# Crystals of space group I-4m2 that contain phosphorus: band gaps

Using GPAW with PBEsol, the band gaps were calculated for 8 crystals of space group I-4m2 that contain phosphorus. The table shows the results. Before these calculations, the structures had been relaxed with another method, r2SCAN. Only the formula is needed for the mean atomic mass, so it does not depend on the calculations.

```
crystal     band gap (eV)  mean atomic mass (u)
Al2BAsP2            0.695                  33.6
Al2GaAsP2           1.441                  43.4
Al2InAsP2           1.442                  50.9
AlGa2In2P5          1.331                  55.1
Ga3As2P             0.866                  65.0
In3P2N              0.000                  70.1
In3SbP2             0.000                  88.0
In3BiP2             0.000                 102.6
```

Grouping the crystals helps here: the 4 that contain aluminium have a mean band gap of 1.227 eV, the rest a mean of 0.216 eV. In most cases, a crystal with a higher mean atomic mass has a smaller band gap. Al2InAsP2 goes against this tendency. Its mean atomic mass is higher than that of Al2BAsP2 (50.9 u against 33.6 u), yet its band gap, 1.442 eV, is larger than the 0.695 eV of Al2BAsP2. Usually, the band gaps calculated with PBEsol fall below the measured ones. Keep in mind that some of these crystals exist only on paper. Whether each of them can be made is not something these calculations tell us.